Below are the minimum direct gap, volume per atom and formation energy for 8 crystals of space group Imm2. All values were calculated with rev-vdW-DF2 using CP2K 2026.2.

```
crystal      minimum direct gap (eV)  volume per atom (Å³)  formation energy (eV/atom)
B3AsN2                          0.19                  8.31                      -0.326
Ga2InN3                         0.48                 13.11                      -0.374
W3MoSe2S6                       1.12                 18.87                      -0.904
W2TeS3                          0.58                 20.38                      -0.743
WMo3Te8                         0.91                 26.52                      -0.122
Sc2GeTe2Se2                     0.37                 26.71                      -1.023
CsRbPdBr5F                      0.61                 31.34                      -1.416
CsRbPdBr5Cl                     0.42                 31.90                      -1.319
```

On the whole, the formation energy is lower where the volume per atom is larger. Against this tendency, WMo3Te8 has a larger volume per atom than Ga2InN3 (26.52 Å³ against 13.11 Å³) and still a higher formation energy (-0.122 eV/atom against -0.374 eV/atom).

WMo3Te8 and Sc2GeTe2Se2 have nearly the same volume per atom (26.52 Å³ and 26.71 Å³), but clearly different values of formation energy: -0.122 eV/atom and -1.023 eV/atom. For the volume per atom, the extremes are CsRbPdBr5Cl at 31.90 Å³ and B3AsN2 at 8.31 Å³.

Whether each of these crystals can be made is not shown by calculations of this kind, and a few of them exist only on paper.